### Summary of density of states near the Fermi level, work function, surface energy and mean nearest-neighbour distance for films that contain molybdenum

Calculations with PBEsol, carried out in VASP, provide the density of states near the Fermi level, work function, surface energy and mean nearest-neighbour distance of the 13 films that contain molybdenum listed below.

```
crystal        crystal structure   film  DOS within 0.2 eV of the Fermi level (states/eV per atom)  work function (eV)  surface energy (J/m²)  mean nearest-neighbour distance (Å)
Mo2N(10-11)                 R-3m  7.4 Å                                                        0.7                 4.0                   2.56                                 2.08
NiRuMo(100)                 C2/m  9.3 Å                                                        1.0                 4.5                   2.72                                 2.49
MoN(11-20)              P6_3/mmc  4.2 Å                                                        0.5                 4.1                   2.68                                 2.06
TaMoN2(11-20)               P3m1  9.2 Å                                                        0.4                 3.9                   1.31                                 1.98
WMo(010)                    Cmmm  6.7 Å                                                        0.9                 4.8                   3.41                                 2.66
HfMoN2(11-20)              P-6m2  9.0 Å                                                        0.5                 3.0                   1.51                                 2.04
W2MoSi6(110)                Fmmm  7.8 Å                                                        0.4                 4.9                   2.80                                 2.46
TaCo2Mo(110)                Pmmm  4.3 Å                                                        1.4                 4.9                   2.66                                 2.48
AlMoB(001)                  Cmcm  6.2 Å                                                        0.7                 4.5                   3.04                                 2.15
WMo2Si6(001)                Immm  4.8 Å                                                        0.8                 4.8                   2.87                                 2.54
Al4RuMo(100)                Cmmm  9.0 Å                                                        0.9                 4.4                   1.77                                 2.60
Ti2Mo3(100)                 C2/m  6.3 Å                                                        1.3                 3.4                   2.55                                 2.56
RuMoN2(11-20)           P6_3/mmc  4.3 Å                                                        0.8                 4.4                   2.20                                 2.02
```

- Averaged over the 3 crystals that contain tungsten, the work function is 4.8 eV. For the others, the average is 4.1 eV.
- The data indicate that work function and surface energy tend to increase together. A larger work function is mostly accompanied by a higher surface energy.
- One exception is TaCo2Mo(110), compared with AlMoB(001). Although the work function of TaCo2Mo(110) is larger (4.9 eV against 4.5 eV), its surface energy (2.66 J/m²) is lower than that of AlMoB(001) (3.04 J/m²).